## The effective electron mass and band gap of crystals of space group Pm-3m from calculations

For 17 crystals of space group Pm-3m, we compute the effective electron mass and band gap with WC, using FLEUR, and collect the results in the table below. For the geometry, we rely on a prior relaxation with PBEsol.

```
crystal   electron mass (mₑ)  band gap (eV)
Mg3ZnO4                0.277          2.241
Rb4IF3                 0.471          4.437
Rb4I3F                 0.369          3.573
Ba3PbSe4               0.184          1.538
Ca3BiCl3               0.423          1.652
SnPb3F8                0.669          3.493
Cs3KF4                 0.446          5.278
Sr4TeS3                0.376          2.033
Na3LiH4                0.629          3.436
Cs4ClF3                0.428          5.053
BaPb3Se4               0.121          0.437
SrPb3Te4               0.125          0.787
Cs4H3F                 0.431          2.050
CsK3F4                 0.509          5.163
Sr3PbTe4               0.144          1.308
Cs4HF3                 0.644          2.742
Sn3PbF8                0.665          3.186
```

- The effective electron mass and the band gap mostly rise together: a larger effective electron mass usually comes with a larger band gap.
- Compared with Cs4ClF3, Cs4HF3 goes against the trend. It has a larger effective electron mass, 0.644 mₑ instead of 0.428 mₑ, and still its band gap of 2.742 eV is smaller than the 5.053 eV of Cs4ClF3.
- Likewise, SnPb3F8 does not follow the tendency when we compare it with Cs3KF4. Its effective electron mass is larger, 0.669 mₑ against 0.446 mₑ, but its band gap is smaller, 3.493 eV against 5.278 eV.
- If we split the table, the 3 crystals that contain strontium reach a mean effective electron mass of 0.215 mₑ, and the rest reach 0.448 mₑ.
- Ca3BiCl3 and Cs4ClF3 have nearly the same effective electron mass (0.423 mₑ and 0.428 mₑ), but their band gaps differ clearly (1.652 eV and 5.053 eV).
- Of all the crystals here, SnPb3F8 shows the largest effective electron mass, at 0.669 mₑ, while BaPb3Se4 shows the smallest effective electron mass, at 0.121 mₑ.